This table lists the outward shift of the neighbours and maximum shift of a host atom of 9 point defects in crystals that contain silicon. The values were calculated with LDA in CP2K.

| crystal | crystal structure | defect | mean outward shift of neighbours (Å) | max. shift of a host atom (Å) |
|---|---|---|---|---|
| Si2Ge | P3m1 | Si-on-Ge antisite (site 2 of 4), cell of 36 atoms | 0.0 | 0.034 |
| SiGe | C2/m | Si vacancy, −1% biaxial strain in the (11-20) plane, cell of 35 atoms | −0.2 | 0.388 |
| NaAlSi | P4/nmm | Na vacancy, cell of 23 atoms | −0.1 | 0.135 |
| Si7Ge | R3m | Si vacancy (site 5 of 7), cell of 31 atoms | 0.2 | 0.793 |
| CoNiSi4 | R-3m | Ni vacancy, cell of 23 atoms | −0.1 | 0.078 |
| SiGe5Sn2 | R3m | Ge-on-Sn antisite (next to 1 Ge and 3 Sn), cell of 32 atoms | −0.1 | 0.152 |
| SiGe2SnO8 | P2 | O vacancy (site 3 of 4), cell of 23 atoms | −0.1 | 0.462 |
| SiGe3 | P3m1 | Ge vacancy (site 6 of 6), cell of 31 atoms | −0.3 | 0.321 |
| SiC | P6_3mc | C vacancy (site 2 of 2), cell of 31 atoms | 0.0 | 0.093 |

There is no obvious pattern linking the maximum shift of a host atom to the outward shift of the neighbours in these data. The table spans values of the maximum shift of a host atom from 0.034 Å to 0.793 Å. The top value is found for the Si vacancy in Si7Ge. The bottom value is found for the Si-on-Ge antisite in Si2Ge. The 6 crystals that contain germanium have a mean maximum shift of a host atom of 0.358 Å. The other crystals have a mean maximum shift of a host atom of 0.102 Å.